The distance to the site's neighbours and change in volume per atom of 10 point defects in crystals that contain zinc in this table come from r2SCAN calculations in VASP.

| crystal | crystal structure | defect | mean distance to neighbours (Å) | change in volume (%) |
|---|---|---|---|---|
| Mg2Zn4Se3S3 | P3m1 | Cu-doped, cell of 36 atoms | 2.362 | -0.6 |
| Zn3Hg3TeSe5 | P3m1 | 6.67% Bi | 2.837 | 0.5 |
| Zn3CdHgS5 | R3m | 16.7% Ga | 2.394 | 2.0 |
| Zn3CdTe2S2 | Cmm2 | 12.5% As | 2.445 | -1.7 |
| MgZnSi2As4 | I-4 | 25% Ga | 2.436 | 1.3 |
| ZnWO4 | P2/c | Hf-doped, cell of 24 atoms | 2.082 | 0.7 |
| ZnI2O6 | P2_1 | 12.5% Si | 1.617 | -3.5 |
| ZnSiO3 | R3m | 4.76% N | 1.812 | 0.2 |
| ZnHgS2 | R3m | Cu-doped, cell of 28 atoms | 2.326 | -1.1 |
| ZnGa2S4 | I-4 | Si-doped, cell of 35 atoms | 2.248 | 0.8 |

Zn3CdHgS5 with 16.7% Ga has the largest change in volume per atom in the table, 2.0 %, and ZnI2O6 with 12.5% Si the smallest, -3.5 %. The distance to the site's neighbours does not follow the change in volume per atom in any clear way here.